**Calculated longitudinal speed of sound, bulk modulus and volume per atom of crystals of space group P4/mmm that contain palladium**

Using VASP 6.6.1 at the PBEsol level, I obtained the longitudinal speed of sound, bulk modulus and volume per atom for 6 crystals of space group P4/mmm that contain palladium, as tabulated below.

```
crystal  longitudinal speed of sound (km/s)  bulk modulus (GPa)  volume per atom (Å³)
ZnPd                                  4.858                 168                  13.7
HgPd                                  3.636                 147                  17.1
CdPd                                  4.266                 138                  16.6
BaPdO2                                5.157                 114                  15.7
LiScPd2                               4.788                 109                  15.1
MgPd                                  4.775                 108                  15.5
```

HgPd shows the largest volume per atom in the table, 17.1 Å³, while ZnPd shows the smallest, 13.7 Å³. A higher longitudinal speed of sound mostly goes along with a smaller volume per atom in this set. An exception is found for BaPdO2 and LiScPd2: the longitudinal speed of sound of BaPdO2 is higher (5.157 km/s against 4.788 km/s), yet its volume per atom is larger (15.7 Å³ against 15.1 Å³). The series ZnPd 13.7 Å³, CdPd 16.6 Å³, HgPd 17.1 Å³ shows a steady rise in volume per atom from one member to the next.